I ran WC calculations in GPAW 26.7.0 for 9 crystals that contain platinum and collected their density of states near the Fermi level and Fermi velocity in the table below. Structure relaxation was done earlier, with r2SCAN. Mean atomic mass is taken from the formula and is not an output of the runs.

| crystal | structure | mean atomic mass (u) | DOS within 0.2 eV of the Fermi level (states/eV per atom) | mean Fermi velocity (×10⁵ m/s) |
|---|---|---|---|---|
| AuPt | WC type | 196.0 | 0.5 | 7.2 |
| LiCdPtSn | F-43m | 108.3 | 0.2 | 10.5 |
| TiPt | Pmma | 121.5 | 1.0 | 3.3 |
| AuPt3 | Cmmm | 195.6 | 1.2 | 3.8 |
| TiPt | R-3m | 121.5 | 1.3 | 3.3 |
| CoPtW2 | Pmm2 | 155.4 | 0.6 | 4.4 |
| Pt2Mo | Immm | 162.0 | 0.6 | 5.3 |
| TiPt | CsCl type | 121.5 | 1.4 | 4.0 |
| PtIrW2 | Pmm2 | 188.7 | 0.5 | 5.2 |

Among the entries, 3 crystals contain titanium. Their mean Fermi velocity is 3.5 ×10⁵ m/s, while the others average 6.1 ×10⁵ m/s. As a rule in this table, a higher density of states near the Fermi level goes together with a lower Fermi velocity. TiPt (CsCl type) and TiPt (Pmma) go against this. TiPt (CsCl type) has the higher density of states near the Fermi level of the two, 1.4 states/eV per atom compared with 1.0 states/eV per atom, but its Fermi velocity, 4.0 ×10⁵ m/s, is higher than the 3.3 ×10⁵ m/s of TiPt (Pmma).